This table collects calculated minimum optical phonon frequency, bulk modulus, Young's modulus and Poisson's ratio for 12 crystals of three elements. All values come from MACE-MPA-0 calculations carried out in MACE 0.3.16.

| crystal | structure | min. optical phonon at Γ (cm⁻¹) | bulk modulus (GPa) | Young's modulus (GPa) | Poisson's ratio |
|---|---|---|---|---|---|
| VMoC2 | P4/mmm | 77.7 | 350 | 427.8 | 0.2960 |
| CoNi2Pd3 | Amm2 | 68.0 | 171 | 156.6 | 0.3476 |
| ScInN2 | P4/nmm | 103.1 | 165 | 254.4 | 0.2432 |
| MnFeNi2 | I-4m2 | 165.4 | 159 | 219.7 | 0.2699 |
| SiSnC2 | P-4m2 | 199.2 | 152 | 213.8 | 0.2648 |
| Ni2Si3Ge | Pn-3m | 73.4 | 141 | 116.8 | 0.3621 |
| TiNiSi4 | P4/mmm | 183.5 | 135 | 181.9 | 0.2757 |
| CoPdGe2 | Pmm2 | 88.3 | 124 | 87.2 | 0.3826 |
| Mg2Sc6C | Fm-3m | 58.0 | 58 | 71.5 | 0.2945 |
| Ga3In2As5 | C2 | 67.0 | 56 | 65.8 | 0.3043 |
| CdPb4Te5 | C2/m | 31.6 | 39 | 44.8 | 0.3091 |
| Li5TaSe5 | C2/m | -69.7 | 33 | 41.5 | 0.2895 |

Crystals with a higher Young's modulus tend to have a higher bulk modulus as well, although the relation is not strict. One exception is MnFeNi2: its Young's modulus of 219.7 GPa is higher than the 156.6 GPa of CoNi2Pd3, but its bulk modulus, 159 GPa, is lower than that of CoNi2Pd3, 171 GPa. Crystals that contain carbon, 3 in number, show a mean Young's modulus of 237.7 GPa, compared with 129.9 GPa for the rest. The Young's modulus ranges from 41.5 GPa for Li5TaSe5 to 427.8 GPa for VMoC2. Imaginary frequencies appear in the phonon table as negative values. Any such value means that the structure is unstable in its present form.